Crystals that contain calcium: maximum atomic spin moments

In this section we turn to 14 crystals that contain calcium, whose maximum atomic spin moments were calculated with LDA using CP2K and are set out in the table below. All structures had first been relaxed with PBEsol, and the present calculations were carried out on these relaxed structures. The mean atomic mass in the table is not a result of the calculations but follows directly from the chemical formula.

| crystal | structure | max. spin moment of an atom (μB) | mean atomic mass (u) |
|---|---|---|---|
| CaCo2P2 | I4/mmm | 0.53 | 44 |
| CaCoNiGe2 | I-4m2 | 0.62 | 61 |
| CaCo2As2 | I4/mmm | 0.64 | 62 |
| CaCoNiSn2 | I-4m2 | 0.89 | 79 |
| CaTiCl5 | C2/c | 1.04 | 38 |
| CaMn2Ge2 | I4/mmm | 2.48 | 59 |
| CaMg9Fe2 | P6/mmm | 2.66 | 31 |
| Ca3Mn2O7 | Cmcm | 2.78 | 29 |
| Ca2Ti2MnO8 | C2/m | 2.87 | 28 |
| CaMn2Sb2 | P-3m1 | 3.63 | 79 |
| CaMnBi2 | P4/nmm | 4.12 | 128 |
| CaMnAsBr | Pmm2 | 4.73 | 62 |
| CaMnBiBr | Pmm2 | 4.75 | 96 |
| Ca3MnO4 | P4/mmm | 4.77 | 30 |

In this table the mean atomic mass does not follow the maximum atomic spin moment in any evident manner. With respect to maximum atomic spin moment, CaMnBiBr and Ca3MnO4 are almost alike, at 4.75 μB and 4.77 μB, yet the mean atomic mass is 96 u for the one and 30 u for the other. Averaged over the 4 crystals that contain cobalt, the maximum atomic spin moment comes to 0.67 μB, compared with 3.38 μB for the remainder. Among these crystals the maximum atomic spin moment is largest for Ca3MnO4, at 4.77 μB, and smallest for CaCo2P2, at 0.53 μB.